### Calculated change in volume per atom and distance to the site's neighbours of point defects in crystals that contain sulfur

For 9 point defects in crystals that contain sulfur, the change in volume per atom and distance to the site's neighbours were calculated with PET-MAD-S 1.6, using UPET. The results are given in the following table.

| crystal | crystal structure | defect | change in volume (%) | mean distance to neighbours (Å) |
|---|---|---|---|---|
| In2CS | P3m1 | P-doped, cell of 36 atoms | 2.29 | 2.537 |
| NiSbS | P2_13 | Se-doped, cell of 24 atoms | 1.11 | 2.498 |
| Zn3Hg3Se2S4 | P3m1 | Br-doped, cell of 36 atoms | 0.98 | 2.944 |
| GaCuSeS | P3m1 | 25% As | 0.61 | 2.405 |
| PbS | I4/mmm | 12.5% Sb, −0.5% biaxial strain in the (001) plane | 0.35 | 2.941 |
| Cu2ZnSnS4 | I-4 | Cd-doped, cell of 32 atoms | -0.01 | 2.503 |
| Pb3SeS2 | C2/m | 5.56% Bi | -0.12 | 2.925 |
| ZnHgSeS | Pmm2 | Cu-doped, cell of 32 atoms | -2.41 | 2.368 |
| Zn4Te3S | P-43m | 25% Cu | -3.38 | 2.506 |

No clear relation between the distance to the site's neighbours and the change in volume per atom was evident in this table. Among these crystals, Zn4Te3S with 25% Cu had the smallest change in volume per atom (-3.38 %) and P-doped In2CS the largest (2.29 %). The distance to the site's neighbours was almost equal for Se-doped NiSbS (2.498 Å) and Zn4Te3S with 25% Cu (2.506 Å), whereas the change in volume per atom was 1.11 % for the former and -3.38 % for the latter.